In the table that follows, 8 crystals of space group Pmmm that contain indium are listed together with their volume per atom and density. These values were not measured but calculated, with PBE in GPAW. The column with the mean atomic mass did not come from the calculations but from the formulas.

```
crystal      mean atomic mass (u)  volume per atom (Å³)  density (g/cm³)
InHClF                       42.6                 20.40             3.46
AlGa2In                      70.3                 20.49             5.70
Ga3In                        81.0                 21.03             6.40
Zr3Ti3In2C2                  67.1                 17.18             6.48
Li2In3Sn2Pb                 100.4                 24.94             6.68
Sc4AlInOs2                   87.8                 18.79             7.75
La2In3Sn2Pb                 133.4                 28.04             7.90
AlInBi2                     139.9                 28.43             8.17
```

Of all the crystals listed, AlInBi2 had the largest volume per atom and Zr3Ti3In2C2 the smallest. Crystals with a higher mean atomic mass tended to have a larger volume per atom as well. An exception was found in Sc4AlInOs2 and AlGa2In. Although the mean atomic mass was higher for Sc4AlInOs2 (87.8 u) than for AlGa2In (70.3 u), the volume per atom of Sc4AlInOs2 was smaller: 18.79 Å³ against 20.49 Å³.